This table contains calculated values of the formation energy, volume per atom and band gap for 10 crystals of space group Cm. The calculations were made with r2SCAN in VASP. Values of the mean atomic mass derive from the formula rather than from the calculations.

```
crystal      formation energy (eV/atom)  volume per atom (Å³)  mean atomic mass (u)  band gap (eV)
Ge2BiSb3Te8                      0.0293                31.155                 124.3          0.000
Si3Pb5C2                         0.4679                23.674                 114.4          0.000
Ge6SnPbTe8                      -0.1097                29.583                 111.4          0.641
GaIn5Sb5As                      -0.2357                33.019                 110.6          0.000
Cs4TeSe5                        -1.0103                39.847                 105.4          1.073
Hf2TiGeO8                       -3.1458                12.933                  50.5          3.463
Si4Ge3Sn2C3                      0.3764                17.100                  50.3          0.000
Ni7RuSi8                        -0.4902                12.164                  46.0          0.000
CaZrO3                          -3.5272                13.085                  35.9          3.550
MgVSbO6                         -2.2312                11.623                  32.6          2.114
```

Crystals that contain oxygen, 3 in number, have a mean band gap of 3.042 eV. For the others the mean is 0.245 eV. Where the formation energy is higher, the band gap is usually smaller. An exception is Ge6SnPbTe8: its formation energy is higher than that of Ni7RuSi8 (-0.1097 eV/atom against -0.4902 eV/atom), yet its band gap is larger (0.641 eV against 0.000 eV).